### A table of band gap, volume per atom and formation energy for crystals that contain hydrogen

Using VASP at the rev-vdW-DF2 level, the band gap, volume per atom and formation energy were worked out for 9 crystals that contain hydrogen, as the table shows. No calculation was needed for the mean atomic mass, which followed from each formula.

| crystal | structure | mean atomic mass (u) | band gap (eV) | volume per atom (Å³) | formation energy (eV/atom) |
|---|---|---|---|---|---|
| CoSnH3 | Cmcm | 36.1 | 0.0 | 10.47 | 0.1999 |
| MgP2H8 | P-3m1 | 8.6 | 0.0 | 10.08 | 0.4340 |
| TiH2 | I4/mmm | 16.6 | 0.0 | 7.10 | −0.5264 |
| PdH12N6O4 | C2/m | 11.6 | 0.0 | 8.71 | −0.3558 |
| YAuH4 | Cmmm | 48.3 | 0.0 | 10.85 | −0.1701 |
| ScCuH2F2 | R3m | 24.8 | 0.0 | 12.28 | −1.4745 |
| CuBiH4 | Cmmm | 46.1 | 0.0 | 11.37 | 0.5115 |
| BeCdH2F2 | Cmmm | 26.9 | 3.2 | 12.31 | −1.2414 |
| ScHO2 | P6_3/mmc | 19.5 | 3.7 | 10.10 | −2.7161 |

The largest volume per atom belonged to BeCdH2F2 (12.31 Å³), the smallest to TiH2 (7.10 Å³). The volume per atom and the mean atomic mass tended to go up together in this table. A counterexample came from BeCdH2F2 and YAuH4: with 12.31 Å³ the volume per atom of BeCdH2F2 was larger than the 10.85 Å³ of YAuH4, but its mean atomic mass of 26.9 u was lower than 48.3 u.